Using VASP 6.6.1 with r2SCAN, we computed the Young's modulus and density for a set of 9 crystals that contain caesium, listed in the table that follows.

| crystal | Young's modulus (GPa) | density (g/cm³) |
|---|---|---|
| Cs4TeS (R-3m) | 11.37 | 3.644 |
| CsCdBr3 (cubic perovskite) | 36.96 | 4.723 |
| CsSnBr3 (cubic perovskite) | 25.82 | 4.141 |
| Cs2BrCl (Heusler) | 23.75 | 4.157 |
| Cs8TeSeS2 (C2/m) | 12.89 | 3.684 |
| CsBr (CsCl type) | 23.71 | 4.367 |
| CsClO3 (R3m) | 26.00 | 3.698 |
| CsNbO3 (cubic perovskite) | 300.30 | 6.487 |
| CsPbI3 (cubic perovskite) | 20.36 | 4.676 |

Crystals with a higher density mostly have a higher Young's modulus as well, though the trend is not strict. Compare CsPbI3 with CsClO3: the density is higher for CsPbI3 (4.676 g/cm³ against 3.698 g/cm³), while the Young's modulus is lower (20.36 GPa against 26.00 GPa). The density spans from 3.644 g/cm³ for Cs4TeS up to 6.487 g/cm³ for CsNbO3.